Here we collect Young's modulus, bulk modulus and minimum optical phonon frequency of 20 crystals of four elements, each value calculated with PET-OMat-S using UPET 0.3.1.

| crystal | structure | Young's modulus (GPa) | bulk modulus (GPa) | min. optical phonon at Γ (cm⁻¹) |
|---|---|---|---|---|
| ScAl4GaN6 | Cm | 247 | 177.1 | 187 |
| Li2TaAsO6 | R3 | 282 | 151.9 | 183 |
| Zr2HfNbSi4 | Pm | 237 | 152.3 | 127 |
| Ni2IrRuSi4 | Pm | 198 | 173.7 | 121 |
| Nb2CrWN2 | P4mm | 361 | 285.4 | 119 |
| HfTiNbN3 | Imm2 | 324 | 267.0 | 113 |
| Ti2NiIrSi2 | P2_1/m | 228 | 185.5 | 96 |
| HfWMoC2 | R3m | 313 | 229.2 | 93 |
| Co2NiSiGe | P-6m2 | 177 | 181.9 | 93 |
| Ti4MoCN4 | R3m | 370 | 272.7 | 89 |
| Ti2WSiC4 | P3m1 | 164 | 180.5 | 82 |
| NiIrSiGe | Pm | 189 | 164.9 | 82 |
| BaSrCd4Si4 | Cm | 52 | 50.3 | 53 |
| HfSi3Ge2C2 | Pm | 162 | 116.8 | 53 |
| NiCuAuSn | Pmm2 | 75 | 117.0 | 47 |
| CuAg3Pd2Sn2 | Amm2 | 67 | 101.1 | 46 |
| KBa2PCl2 | P-6m2 | 31 | 22.2 | 43 |
| MgCd2HgS4 | I-42m | 48 | 52.7 | 43 |
| NaFeP2S7 | C2 | 21 | 15.7 | 41 |
| Hf2TiVO8 | C2/m | 264 | 212.0 | -78 |

Among these crystals, ScAl4GaN6 shows the highest minimum optical phonon frequency (187 cm⁻¹), while Hf2TiVO8 shows the lowest (-78 cm⁻¹). We see a general tendency for a higher Young's modulus to go with a higher minimum optical phonon frequency. Compare Ti4MoCN4 with Zr2HfNbSi4: the Young's modulus of Ti4MoCN4 is higher (370 GPa against 237 GPa), and still its minimum optical phonon frequency is lower, at 89 cm⁻¹ against 127 cm⁻¹. Reading the table: negative frequencies are imaginary ones, and they show that this form of the structure is not stable.